The table collects calculated distance to the site's neighbours and change in volume per atom for 8 point defects in crystals that contain germanium. The method was CHGNet 0.3.0, and the program the chgnet package.

| crystal | crystal structure | defect | mean distance to neighbours (Å) | change in volume (%) |
|---|---|---|---|---|
| Si7Ge3 | R3m | B-doped, cell of 30 atoms | 2.12 | -2.996 |
| Rb2GeS3 | C2/m | 5.56% Br | 2.96 | 1.775 |
| SiGe5N8 | Pm | Ce-doped, cell of 28 atoms | 2.18 | 4.867 |
| Ge | P6_3/mmc | Mn-doped, cell of 48 atoms | 2.44 | -0.661 |
| NbGeC2 | P3m1 | 25% Ta | 2.10 | -0.214 |
| FeGe | P6/mmm | 16.7% Si | 2.49 | -1.719 |
| Ti5Ge3 | P6_3/mcm | 10% V | 2.62 | -1.701 |
| Si5Ge2Sn | R3m | Ga-doped, cell of 32 atoms | 2.43 | -1.345 |

The change in volume per atom ranges from -2.996 % for B-doped Si7Ge3 to 4.867 % for Ce-doped SiGe5N8. The distance to the site's neighbours and the change in volume per atom of these crystals do not appear to be related in any clear way.